Listed below are 13 films that contain iron with their mean nearest-neighbour distance and surface energy. All values were computed with MACE-MPA-0 using MACE 0.3.16.

| crystal | crystal structure | film | mean nearest-neighbour distance (Å) | surface energy (J/m²) |
|---|---|---|---|---|
| FeCl2(100) | rutile | 8.9 Å | 2.43 | -0.01 |
| TaFeO4(001) | P2_1/c | 5.1 Å | 1.89 | 0.91 |
| FeSbAs(100) | Pmn2_1 | 7.5 Å | 2.36 | 1.08 |
| FeSe2(100) | Pnnm | 16.5 Å | 2.31 | 1.16 |
| LaFe2Ge2(100) | I4/mmm | 8.2 Å | 2.46 | 1.20 |
| NdFeSi(100) | P4/nmm | 4.1 Å | 2.46 | 1.36 |
| Fe2SiGe(100) | P2_1 | 4.6 Å | 2.32 | 1.55 |
| Fe2NiPt(110) | Pmmm | 4.2 Å | 2.47 | 1.73 |
| NbFeCoSi(110) | F-43m | 4.1 Å | 2.41 | 1.77 |
| FeNi3(111) | Cu3Au type | 4.0 Å | 2.44 | 1.85 |
| FeSi(001) | P2_13 | 8.8 Å | 2.30 | 2.09 |
| FeCo(010) | P2_1/m | 12.0 Å | 2.41 | 2.44 |
| FeCoNi(010) | Imm2 | 8.8 Å | 2.46 | 2.48 |

Fe2NiPt(110) shows the largest mean nearest-neighbour distance of the set, 2.47 Å, and TaFeO4(001) the smallest, 1.89 Å. Knowing the surface energy of a crystal in this table says little about its mean nearest-neighbour distance.